Calculated density of states near the Fermi level and formation energy: crystals of space group P4mm that contain platinum

Calculated density of states near the Fermi level and formation energy of 6 crystals of space group P4mm that contain platinum are given below. Method: PBEsol. Program: CP2K. The mean atomic mass is not a calculated result. It follows from the formula.

```
crystal      DOS within 0.2 eV of the Fermi level (states/eV per atom)  mean atomic mass (u)  formation energy (eV/atom)
CoPdPtSi3                                                          0.5                    74                       -0.31
MnFeNiPt                                                           1.2                    91                       -0.07
PdPtRuSi3                                                          0.4                    81                       -0.39
CoPt3Si2Ge2                                                        0.2                   106                       -0.40
Fe6CoNi2Pt                                                         0.8                    71                       -0.04
PdPtIrSi3                                                          0.6                    96                       -0.28
```

In most cases, the higher the density of states near the Fermi level, the higher the formation energy. One exception: MnFeNiPt, with density of states near the Fermi level 1.2 states/eV per atom, has a formation energy of -0.07 eV/atom, while Fe6CoNi2Pt, with density of states near the Fermi level 0.8 states/eV per atom, has -0.04 eV/atom. So MnFeNiPt has the higher density of states near the Fermi level but its formation energy is lower. Density of states near the Fermi level: maximum 1.2 states/eV per atom (MnFeNiPt), minimum 0.2 states/eV per atom (CoPt3Si2Ge2).

Whether each crystal can be synthesized is not established by these calculations, and some are known only on paper.